Here we have 12 crystals that contain titanium. For each one, the volume per atom, formation energy and density were calculated with MACE-MPA-0 in MACE 0.3.16.

```
crystal        structure  volume per atom (Å³)  formation energy (eV/atom)  density (g/cm³)
BaSr2Ti3O9        P4/mmm                12.544                     -3.2698             5.30
SrCaTi2O6            R3m                12.167                     -3.2668             4.36
Ba2CaTi4PbO12     I4/mmm                12.643                     -3.0278             5.95
TiSi2O6             C2/c                12.081                     -3.0144             3.06
Ti3NbO8           P6_3mc                12.276                     -2.9980             4.11
SrTi2SnO6         P4/mmm                12.271                     -2.8228             5.39
ZrTi5O6            P-62m                10.623                     -2.5111             5.56
ZrTiSnPbO6           R3m                14.150                     -2.5038             6.58
ZrTiMoN3            P3m1                10.785                     -1.2158             7.11
TiTaAl2             Cmmm                16.325                     -0.3296             7.19
TiTaGe2             R-3m                17.305                     -0.2462             8.97
TiCo                R-3m                13.427                     -0.0802             6.60
```

In the table, TiTaGe2 has the highest density. That value is 8.97 g/cm³. At the other end sits TiSi2O6, with 3.06 g/cm³. Put the formation energy next to the density. Where the formation energy is higher, the density is mostly higher as well.

Compare TiSi2O6 with BaSr2Ti3O9. The formation energy is -3.0144 eV/atom for TiSi2O6 and -3.2698 eV/atom for BaSr2Ti3O9. The density is 3.06 g/cm³ for TiSi2O6 and 5.30 g/cm³ for BaSr2Ti3O9. So here the trend breaks, since the density of TiSi2O6 is lower. Likewise for Ti3NbO8 compared with Ba2CaTi4PbO12. The higher formation energy belongs to Ti3NbO8, with -2.9980 eV/atom against -3.0278 eV/atom. Its density should then follow the tendency. Instead it is lower, with 4.11 g/cm³ against 5.95 g/cm³ for Ba2CaTi4PbO12. Now split the table. 8 crystals contain oxygen. Their mean density is 5.04 g/cm³. The others average 7.47 g/cm³. The formation energy of Ba2CaTi4PbO12 is -3.0278 eV/atom. That of TiSi2O6 is -3.0144 eV/atom, nearly the same. But their density values, 5.95 g/cm³ and 3.06 g/cm³, are clearly apart.